**Point defects in crystals that contain niobium: density of states near the Fermi level, distance to the site's neighbours and change in volume per atom**

The table lists the density of states near the Fermi level, distance to the site's neighbours and change in volume per atom of 14 point defects in crystals that contain niobium. All values were calculated with r2SCAN in the unnamed plane-wave code.

```
crystal     crystal structure                      defect  DOS within 0.4 eV of the Fermi level (states/eV per atom)  mean distance to neighbours (Å)  change in volume (%)
TiNb2MoSi8               C222                    12.5% Bi                                                      0.347                           3.0098                   9.2
NbB2                   P6/mmm                    6.25% Al                                                      0.314                           1.9956                   4.7
BaNb4O6                P4/mmm  Sb-doped, cell of 33 atoms                                                      0.242                           2.2114                   2.4
Nb3Si                   Pm-3n  Sn-doped, cell of 32 atoms                                                      1.009                           2.9485                   1.7
NbReSi                  P-62m  Ge-doped, cell of 27 atoms                                                      0.445                           2.5713                   1.4
ZrHf3Nb4N8              P-6m2   B-doped, cell of 32 atoms                                                      0.361                           2.2477                   1.0
NbN                   WC type  Cd-doped, cell of 36 atoms                                                      0.206                           2.3764                   0.9
HfNb3Mo2N6               P3m1                     4.17% O                                                      0.411                           2.2929                   0.5
Nb2Al3Cu             P6_3/mmc                    8.33% Pd                                                      0.322                           2.5133                   0.3
TaNbN2                    P-6   C-doped, cell of 36 atoms                                                      0.094                           2.1450                   0.3
HfNbCN                    R3m  Ta-doped, cell of 28 atoms                                                      0.296                           2.2210                  -0.1
NbSi6C7                   R3m                     4.17% P                                                      0.150                           1.8305                  -0.3
TaNbCo3Cu3              P-6m2                    16.7% Mn                                                      0.618                           2.5718                  -0.7
Ta2NbC3                 P-3m1  Ti-doped, cell of 24 atoms                                                      0.315                           2.2175                  -0.8
```

Where the distance to the site's neighbours is larger, the density of states near the Fermi level is usually higher too. Cd-doped NbN and Ti-doped Ta2NbC3 go against this tendency. The distance to the site's neighbours of Cd-doped NbN is larger, at 2.3764 Å against 2.2175 Å. Yet its density of states near the Fermi level is lower, at 0.206 states/eV per atom against 0.315 states/eV per atom. The comparison of TiNb2MoSi8 with 12.5% Bi with Ge-doped NbReSi also runs against the tendency. The distance to the site's neighbours is 3.0098 Å for TiNb2MoSi8 with 12.5% Bi and 2.5713 Å for Ge-doped NbReSi, so it is larger for TiNb2MoSi8 with 12.5% Bi. The density of states near the Fermi level is 0.347 states/eV per atom for TiNb2MoSi8 with 12.5% Bi and 0.445 states/eV per atom for Ge-doped NbReSi, so it is lower for TiNb2MoSi8 with 12.5% Bi. Of the crystals in the table, 3 contain carbon. For these, the distance to the site's neighbours averages 2.0897 Å. For the rest, it averages 2.4440 Å.